### Table of band gap, mean nearest-neighbour distance, formation energy and density for crystals of space group P-43m

The table lists band gap, mean nearest-neighbour distance, formation energy and density for 7 crystals of space group P-43m. All values were calculated with PBE+D3(BJ) in VASP.

```
crystal   band gap (eV)  mean nearest-neighbour distance (Å)  formation energy (eV/atom)  density (g/cm³)
AlB3N4              3.6                                1.636                     −1.0568              3.4
InB3N4              3.4                                1.708                     −0.2588              5.3
Mg3CdO4             2.1                                2.012                     −2.2728              4.0
Al4Sb3As            0.8                                2.562                     −0.1392              4.1
MgCd3O4             0.5                                2.069                     −1.4277              5.8
Ga4Sb3As            0.0                                2.561                     −0.1381              5.5
In4Sb3As            0.0                                2.741                     −0.0612              5.6
```

Where the density is higher, the band gap is mostly smaller. Not every pair fits. For MgCd3O4 the density is 5.8 g/cm³, for Ga4Sb3As it is 5.5 g/cm³, so MgCd3O4 has the higher density. Its band gap, 0.5 eV, is still larger than that of Ga4Sb3As, 0.0 eV. The density is highest for MgCd3O4 (5.8 g/cm³) and lowest for AlB3N4 (3.4 g/cm³). Band gaps from PBE+D3(BJ) are usually smaller than measured ones.